### Computed mean nearest-neighbour distance, formation energy and minimum direct gap of crystals that contain niobium

We calculated the mean nearest-neighbour distance, formation energy and minimum direct gap of 9 crystals that contain niobium with WC, using GPAW, and the results are collected in the table. The mean atomic mass is not a calculated result. It follows directly from the formula.

| crystal | mean nearest-neighbour distance (Å) | mean atomic mass (u) | formation energy (eV/atom) | minimum direct gap (eV) |
|---|---|---|---|---|
| NbRhPb (half-Heusler) | 2.69 | 134 | -0.18 | 1.01 |
| NbRhSn (half-Heusler) | 2.66 | 105 | -0.52 | 0.91 |
| NbRhGe (half-Heusler) | 2.56 | 89 | -0.59 | 0.97 |
| NbRhSi (half-Heusler) | 2.54 | 75 | -0.66 | 0.78 |
| Cs2TaNbO6 (P4/mmm) | 2.22 | 64 | -2.43 | 1.35 |
| CsNbO3 (P4mm) | 2.10 | 55 | -2.54 | 2.64 |
| K2TaNbO6 (P4/mmm) | 2.15 | 45 | -2.67 | 1.96 |
| KNbO3 (P4mm) | 2.08 | 36 | -2.62 | 2.45 |
| Li2NbVO6 (R3) | 1.84 | 25 | -2.47 | 2.70 |

Of all the crystals listed, NbRhPb has the largest mean nearest-neighbour distance (2.69 Å) and Li2NbVO6 the smallest (1.84 Å). There is a tendency here: where the mean atomic mass is higher, the mean nearest-neighbour distance is mostly larger as well. CsNbO3 does not fit this tendency: its mean atomic mass is higher than that of K2TaNbO6 (55 u against 45 u), yet its mean nearest-neighbour distance is smaller (2.10 Å against 2.15 Å).